Calculated ionisation energy, surface energy and band gap for a set of films with (010) faces

Below are 7 films with (010) faces with their ionisation energy, surface energy and band gap. The values were calculated with PBEsol, using Quantum ESPRESSO.

\begin{tabular}{lrrrrr}
\hline
crystal & crystal structure & film & ionisation energy (eV) & surface energy (J/m²) & band gap (eV) \\
\hline
Sc2InN3(010) & Immm & 6.8 Å & 4.10 & 1.131 & 1.1 \\
MgZnO2(010) & C2/m & 7.5 Å & 4.83 & 1.935 & 0.9 \\
Al3SbAsP(010) & Cm & 6.1 Å & 5.31 & 0.807 & 0.1 \\
Mg2SnO4(010) & Pbam & 4.9 Å & 6.24 & 1.099 & 3.0 \\
LaTaO4(010) & Cmc2\_1 & 22.0 Å & 6.31 & 0.754 & 3.3 \\
ZrTiO4(010) & Pc & 9.9 Å & 7.58 & 0.917 & 3.6 \\
YTaO4(010) & P2/c & 5.4 Å & 7.69 & 0.682 & 4.7 \\
\hline
\end{tabular}

On the whole, the ionisation energy is higher where the band gap is larger. Sc2InN3(010) and Al3SbAsP(010) go against this. The band gap of Sc2InN3(010) is larger (1.1 eV against 0.1 eV), but its ionisation energy is lower (4.10 eV against 5.31 eV). The band gap is largest for YTaO4(010) (4.7 eV) and smallest for Al3SbAsP(010) (0.1 eV).